For 8 sheets that contain selenium, we calculated the minimum direct gap, interlayer binding energy and mean nearest-neighbour distance with LDA, using VASP, and the results are collected in the table below.

| crystal | form | minimum direct gap (eV) | binding energy of the two layers (J/m²) | mean nearest-neighbour distance (Å) |
|---|---|---|---|---|
| WSeS | parallel, S over Se | 1.26 | 0.081 | 2.434 |
| PtSe2 | parallel, Se over Pt | 1.06 | 0.197 | 2.490 |
| MoSe2 | turned 180°, Se over a hollow | 1.60 | 0.163 | 2.507 |
| WSe2 | parallel, Se over W | 1.66 | 0.200 | 2.513 |
| ZrSeS | parallel, Se over Zr | 1.02 | 0.159 | 2.575 |
| PbSe | parallel, Pb over Se | 0.90 | 0.129 | 2.773 |
| Sb2TeSe2 | parallel, Se over Se | 0.68 | 0.115 | 2.848 |
| Bi2Te2Se | turned 180°, Te over Se | 0.70 | 0.106 | 2.992 |

The largest minimum direct gap in the table belongs to WSe2 (1.66 eV), and the smallest belongs to Sb2TeSe2 (0.68 eV). In general, the minimum direct gap is smaller where the mean nearest-neighbour distance is larger, although the trend is not strict.

An exception is WSe2: its mean nearest-neighbour distance is larger than that of WSeS (2.513 Å against 2.434 Å), yet its minimum direct gap is larger (1.66 eV against 1.26 eV). With an almost equal mean nearest-neighbour distance, 2.490 Å for PtSe2 and 2.507 Å for MoSe2, the two crystals still differ clearly in their minimum direct gap: 1.06 eV against 1.60 eV.